### Minimum direct gap, surface energy, electron affinity and ionisation energy across films that contain hafnium

The table below lists 8 films that contain hafnium with their minimum direct gap, surface energy, electron affinity and ionisation energy, all calculated with r2SCAN in GPAW.

| crystal | crystal structure | film | minimum direct gap (eV) | surface energy (J/m²) | electron affinity (eV) | ionisation energy (eV) |
|---|---|---|---|---|---|---|
| HfO2(100) | rutile | 12.0 Å | 4.67 | 1.54 | 3.41 | 8.0 |
| Y2HfO5(001) | Cmcm | 16.1 Å | 3.75 | 1.45 | 0.94 | 4.6 |
| Hf2N2O(101) | I4/mmm | 11.2 Å | 3.16 | 1.17 | 2.43 | 5.2 |
| HfSnO4(100) | Cmmm | 13.4 Å | 2.18 | 1.17 | 5.72 | 7.8 |
| ZrHfS4(100) | I-4m2 | 10.1 Å | 1.75 | 0.33 | 5.08 | 6.3 |
| HfGeO4(100) | Cmmm | 12.9 Å | 1.72 | 1.11 | 6.51 | 8.2 |
| HfMoN2O2(001) | C2/m | 13.0 Å | 1.53 | 0.64 | 5.85 | 7.3 |
| HfTiS4(010) | Cmmm | 8.4 Å | 0.70 | 0.21 | 5.89 | 6.6 |

Of all entries, HfO2(100) has the largest minimum direct gap (4.67 eV), while the minimum direct gap of HfTiS4(010) is smallest (0.70 eV). There is a tendency for the minimum direct gap to be larger where the surface energy is higher. HfGeO4(100) and ZrHfS4(100) go against this: the surface energy of HfGeO4(100) is higher (1.11 J/m² against 0.33 J/m²), yet its minimum direct gap is smaller (1.72 eV against 1.75 eV).